**Computed longitudinal speed of sound and shear modulus across crystals of space group Pnma**

The table lists longitudinal speed of sound and shear modulus for 8 crystals of space group Pnma. All values were obtained from SevenNet-l3i5 calculations in SevenNet 0.13.0.

```
crystal  longitudinal speed of sound (km/s)  shear modulus (GPa)
ZrSi                                  6.389                68.89
BaSO3                                 3.934                17.95
CuAsO                                 3.799                16.15
CoAs                                  5.168                49.67
HfSnO3                                4.997                63.35
Na2HIO                                2.634                 4.63
NbReP                                 5.508                49.77
HfTaSi                                4.352                58.91
```

In general, longitudinal speed of sound and shear modulus rise together in this set. Compared with HfTaSi, CoAs has a higher longitudinal speed of sound (5.168 km/s versus 4.352 km/s) and yet a lower shear modulus (49.67 GPa versus 58.91 GPa). We find the lowest shear modulus for Na2HIO, 4.63 GPa, and the highest for ZrSi, 68.89 GPa.